# Table of Fermi velocity and maximum zone-centre phonon frequency without LO shift for crystals with the rock-salt structure

Here we look at 13 crystals with the rock-salt structure. Their Fermi velocity and maximum zone-centre phonon frequency without LO shift were calculated with PBE in the unnamed plane-wave code and are given in the table.

```
crystal	mean Fermi velocity (×10⁵ m/s)	max. phonon at Γ, no LO shift (cm⁻¹)
BiTe	11.501	89.6
HfN	10.646	479.3
TaC	9.470	540.2
NbC	8.007	516.5
TiN	6.995	505.7
TiC	5.692	512.8
MnS	5.378	216.9
TiAs	4.265	259.9
NiH	4.053	506.1
CoH	3.504	660.5
VH	2.952	993.6
NdS	1.308	241.0
NdSe	1.131	165.3
```

For these crystals, the Fermi velocity and the maximum zone-centre phonon frequency without LO shift seem to vary independently of each other. If we split the table, the 3 crystals that contain hydrogen come to a mean maximum zone-centre phonon frequency without LO shift of 720.1 cm⁻¹, compared with 352.7 cm⁻¹ for the others.